# Summary of band gaps for crystals that contain sodium

Listed are 15 crystals that contain sodium with their band gaps, as calculated by WC in FLEUR MaX-R8.1. The geometries were taken from an earlier relaxation with PBEsol. The column of mean atomic mass is derived from the chemical formula alone. Band gaps calculated with WC are usually smaller than measured ones.

```
crystal              band gap (eV)  mean atomic mass (u)
NaLiH2 (P4/mmm)               3.56                   8.0
Na3IO (Pm-3m)                 2.11                  42.4
NaLi3H4 (Pm-3m)               3.32                   6.0
NaAuTe (P6_3/mmc)             0.00                 115.9
NaCuICl (P4/mmm)              0.00                  62.2
NaSnN (P6_3mc)                1.08                  51.9
NaInSe2 (R-3m)                1.01                  73.9
NaSr2SiI (P4mm)               0.00                  70.6
Na2AlCoO4 (C2/m)              1.15                  24.5
NaAu2N (P4/mmm)               0.00                 107.7
Na3P (P6_3/mmc)               0.45                  25.0
NaYS2 (R-3m)                  2.15                  44.0
NaZn2 (cubic Laves)           0.00                  51.2
NaAlGe (P4/nmm)               0.00                  40.9
NaCd (Pmmn)                   0.00                  67.7
```

Crystals with a higher mean atomic mass tend to have a smaller band gap, though not without exceptions. An exception is seen for NaInSe2 and NaZn2: NaInSe2 has the higher mean atomic mass of the two (73.9 u against 51.2 u), yet its band gap is larger (1.01 eV against 0.00 eV).